## Point defects in crystals that contain silicon: change in volume per atom, maximum atomic spin moment and distance to the site's neighbours

The table we put together listed the change in volume per atom, maximum atomic spin moment and distance to the site's neighbours of 14 point defects in crystals that contain silicon, all calculated with PBEsol in the unnamed code.

| crystal | crystal structure | defect | change in volume (%) | max. spin moment of an atom (μB) | mean distance to neighbours (Å) |
|---|---|---|---|---|---|
| SiO2 | P4_12_12 | 25% Fe | -1.11 | 2.9 | 1.77 |
| Al2SiGeO7 | Cm | Fe-doped, cell of 44 atoms | 0.74 | 2.7 | 1.76 |
| NiRuSi | Pm | Mn-doped, cell of 24 atoms | 0.65 | 2.6 | 2.61 |
| Si3N4 | P6_3/m | Mn-doped, cell of 42 atoms | 0.98 | 2.3 | 1.83 |
| WSi2 | I4/mmm | 25% Cr | 1.26 | 1.7 | 2.62 |
| Si5Ge4C | R3m | V-doped, cell of 30 atoms | 0.19 | 1.1 | 2.39 |
| TiMo3Si2C2 | P3m1 | 8.33% Fe | -1.23 | 1.0 | 1.95 |
| MgZnSi2O6 | R3 | V-doped, cell of 40 atoms | 1.53 | 0.8 | 1.91 |
| ZrTiCoSi2 | I-4m2 | Nb-doped, cell of 25 atoms | -1.13 | 0.6 | 3.06 |
| ZrSiO4 | C2 | 25% Ga | 5.58 | 0.4 | 1.84 |
| In2Si2O7 | Fd-3m | As-doped, cell of 44 atoms | 4.90 | 0.2 | 2.34 |
| TiSiO4 | C2 | B-doped, cell of 36 atoms | -5.14 | 0.2 | 1.45 |
| Mg2HfSiO6 | R3 | Ga-doped, cell of 40 atoms | -1.04 | 0.1 | 2.02 |
| CoSi | CsCl type | 12.5% Zn | 3.28 | 0.0 | 2.48 |

Of all the crystals, SiO2 with 25% Fe had the largest maximum atomic spin moment, 2.9 μB, and CoSi with 12.5% Zn had the smallest maximum atomic spin moment, 0.0 μB. Between distance to the site's neighbours and maximum atomic spin moment we found no clear relation in this table. With almost equal distances to the site's neighbours (1.83 Å for Mn-doped Si3N4, 1.84 Å for ZrSiO4 with 25% Ga), the two still differed clearly in maximum atomic spin moment, 2.3 μB against 0.4 μB.